Debye temperature and mean nearest-neighbour distance for a set of crystals of three elements

We calculated the Debye temperature and mean nearest-neighbour distance for 9 crystals of three elements and collected the results in the table below. The method was MACE-MPA-0, and the program was MACE.

| crystal | elastic Debye temperature (K) | mean nearest-neighbour distance (Å) |
|---|---|---|
| GaInP2 (P4/mmm) | 348.4 | 2.673 |
| CaSiGe (R3m) | 402.1 | 2.672 |
| TiAlRu (I4mm) | 441.5 | 2.613 |
| Ti4CuPd (P4/mmm) | 242.3 | 2.609 |
| Si8Ge3Sn (P3m1) | 404.0 | 2.411 |
| Co3RhSi4 (R3) | 597.9 | 2.337 |
| RhIrO4 (Cmmm) | 429.1 | 1.980 |
| NbSbO5 (Cc) | 496.0 | 1.936 |
| CeNO4 (Cmcm) | 304.1 | 1.565 |

We also compared the Debye temperature with the mean nearest-neighbour distance, but in this table the two showed no clear relation. We split the table into two groups. The 3 crystals that contain silicon had a mean Debye temperature of 468.0 K, and the rest had a mean of 376.9 K.